### Table of crystals that contain tellurium with their mean nearest-neighbour distances

Here are 15 crystals that contain tellurium with their mean nearest-neighbour distances. The values come from PBEsol calculations run in VASP. The mean atomic mass column comes straight from the formula, not from the calculations.

```json
[
  {"crystal": "Mg2ZnHgTe2S2 (Cm)", "mean nearest-neighbour distance (Å)": 2.506, "mean atomic mass (u)": 79.24},
  {"crystal": "Mg5TeSeS3 (Imm2)", "mean nearest-neighbour distance (Å)": 2.514, "mean atomic mass (u)": 42.43},
  {"crystal": "Zn4PbTe2Se3 (R3m)", "mean nearest-neighbour distance (Å)": 2.551, "mean atomic mass (u)": 96.08},
  {"crystal": "Ta2Te3 (P2_1/m)", "mean nearest-neighbour distance (Å)": 2.756, "mean atomic mass (u)": 148.94},
  {"crystal": "MgCd4Te5 (R3m)", "mean nearest-neighbour distance (Å)": 2.804, "mean atomic mass (u)": 111.19},
  {"crystal": "BaCaMgTeO6 (F-43m)", "mean nearest-neighbour distance (Å)": 2.117, "mean atomic mass (u)": 42.53},
  {"crystal": "Pd4TeSe4S3 (P1)", "mean nearest-neighbour distance (Å)": 2.326, "mean atomic mass (u)": 80.45},
  {"crystal": "Hg2TeSe (Pmc2_1)", "mean nearest-neighbour distance (Å)": 2.706, "mean atomic mass (u)": 151.94},
  {"crystal": "Cd4Te2SeS (P4/mmm)", "mean nearest-neighbour distance (Å)": 2.894, "mean atomic mass (u)": 101.98},
  {"crystal": "Zn2BeTe3 (Imm2)", "mean nearest-neighbour distance (Å)": 2.498, "mean atomic mass (u)": 87.10},
  {"crystal": "RbPTeH2O3 (Cm)", "mean nearest-neighbour distance (Å)": 1.583, "mean atomic mass (u)": 36.76},
  {"crystal": "ZnCd3Te3S (Amm2)", "mean nearest-neighbour distance (Å)": 2.625, "mean atomic mass (u)": 102.18},
  {"crystal": "MgCd3Te2Se2 (P3m1)", "mean nearest-neighbour distance (Å)": 2.690, "mean atomic mass (u)": 96.83},
  {"crystal": "Pt5Te4 (P2_1/c)", "mean nearest-neighbour distance (Å)": 2.565, "mean atomic mass (u)": 165.09},
  {"crystal": "HgPb4Te5 (C2/m)", "mean nearest-neighbour distance (Å)": 3.134, "mean atomic mass (u)": 166.74}
]
```

HgPb4Te5 has the largest mean nearest-neighbour distance in the table (3.134 Å), and RbPTeH2O3 has the smallest mean nearest-neighbour distance (1.583 Å). There is a general tendency for the mean nearest-neighbour distance to be larger where the mean atomic mass is higher, with some exceptions. It doesn't hold for Pt5Te4 and Cd4Te2SeS. With 165.09 u against 101.98 u, Pt5Te4 has the higher mean atomic mass of the two, yet its mean nearest-neighbour distance (2.565 Å) is smaller than that of Cd4Te2SeS (2.894 Å).